The table lists the effective hole mass and formation energy of 19 crystals that contain gallium, calculated with AM05 in SIESTA 5.4.2.

| crystal | structure | hole mass (mₑ) | formation energy (eV/atom) |
|---|---|---|---|
| Ga3In5Se8 | C2 | 0.304 | -0.45 |
| Al6GaAs6N | Cm | 0.207 | -0.43 |
| Mg4GaInAg2S8 | Amm2 | 0.963 | -0.90 |
| Al3Ga3Sb2As4 | Cm | 0.132 | -0.28 |
| GaBN2 | P-4m2 | 0.552 | -0.78 |
| Ga2BN3 | R3 | 0.608 | -0.70 |
| AlGaIn2O6 | R3 | 1.918 | -1.97 |
| Sc2AlGaN4 | P-1 | 0.401 | -1.43 |
| Al2Ga4P3N3 | C222 | 0.499 | -0.51 |
| Sc2GaInS6 | P-3m1 | 0.182 | -1.07 |
| AlGa2As3 | Cm | 0.132 | -0.36 |
| AlGaAu2S4 | I-4 | 0.296 | -0.44 |
| ScGa3O6 | R3 | 1.937 | -2.26 |
| AlGa3In4N8 | Pm | 0.250 | -0.41 |
| AlGa2SbAs2 | P1 | 0.094 | -0.27 |
| Sc2AlGa3N6 | Cm | 0.747 | -1.12 |
| AlGa4As2P3 | R3m | 0.164 | -0.39 |
| AlGa2AsP2 | P3m1 | 0.222 | -0.40 |
| YGaN2 | P3m1 | 2.063 | -1.02 |

The formation energy ranges from -2.26 eV/atom for ScGa3O6 to -0.27 eV/atom for AlGa2SbAs2. Crystals with a higher formation energy mostly have a smaller effective hole mass. The tendency does not hold for Ga3In5Se8 and Sc2GaInS6. Although Ga3In5Se8 has the higher formation energy of the two (-0.45 eV/atom, -1.07 eV/atom), its effective hole mass of 0.304 mₑ is larger than the 0.182 mₑ of Sc2GaInS6. Likewise, Mg4GaInAg2S8 and Sc2AlGaN4 do not follow the pattern. Mg4GaInAg2S8 has the higher formation energy, -0.90 eV/atom against -1.43 eV/atom. Its effective hole mass, however, is larger than the one obtained for Sc2AlGaN4: 0.963 mₑ compared with 0.401 mₑ. For the 4 crystals that contain scandium, the mean formation energy is -1.47 eV/atom. The remaining crystals give -0.62 eV/atom.